Table of lattice parameter c, shear modulus and elastic constant C12 for crystals with the rutile structure

Below are the lattice parameter c, shear modulus and elastic constant C12 of 10 crystals with the rutile structure. All values come from calculations with r2SCAN in VASP.

```
crystal  c (Å)  shear modulus (GPa)  C12 (GPa)
HfO2      3.21                112.0        207
IrO2      3.18                104.6        279
RuO2      3.11                103.8        270
MgF2      3.04                 56.9        101
MgH2      2.99                 38.5         39
TiO2      2.96                118.8        200
NbO2      2.92                106.1        264
VO2       2.84                122.8        235
WO2       2.68                160.0        347
SiO2      2.67                227.9        206
```

There is a general trend in the table. When the lattice parameter c is larger, the shear modulus is in most cases lower. Not every pair follows the tendency. HfO2 has the larger lattice parameter c (3.21 Å, compared with 2.99 Å for MgH2), yet its shear modulus is higher (112.0 GPa, compared with 38.5 GPa). IrO2 and MgF2 also go against the tendency. The lattice parameter c of IrO2 is larger, 3.18 Å compared with 3.04 Å, but its shear modulus is higher, with 104.6 GPa against 56.9 GPa for MgF2. The largest lattice parameter c belongs to HfO2, at 3.21 Å. The smallest lattice parameter c belongs to SiO2, at 2.67 Å.